**Films that contain tin compared by electron affinity and ionisation energy**

Below are electron affinity and ionisation energy of 6 films that contain tin. None of the values is measured. They were computed in SIESTA 5.4.2 with WC. Before these calculations, each structure was relaxed with PBEsol.

```
crystal          crystal structure             film  electron affinity (eV)  ionisation energy (eV)
CdSnP2(11-20)                 P3m1            4.1 Å                   3.991                   5.536
SnC(110)               zinc blende  7.1 Å, H-capped                   2.366                   4.513
SnGeSiC(11-20)                 R3m            7.4 Å                   4.340                   4.463
CdSn3Se4(10-10)               R-3m            6.0 Å                   4.695                   4.763
Ge2Sn(11-20)                  P3m1  8.5 Å, H-capped                   3.571                   4.401
Si4GeSn(010)                    Cm  4.0 Å, H-capped                   2.972                   4.981
```

CdSnP2(11-20) has the highest ionisation energy in the table: 5.536 eV. Ge2Sn(11-20) has the lowest: 4.401 eV. Knowing the electron affinity of a crystal here says little about its ionisation energy.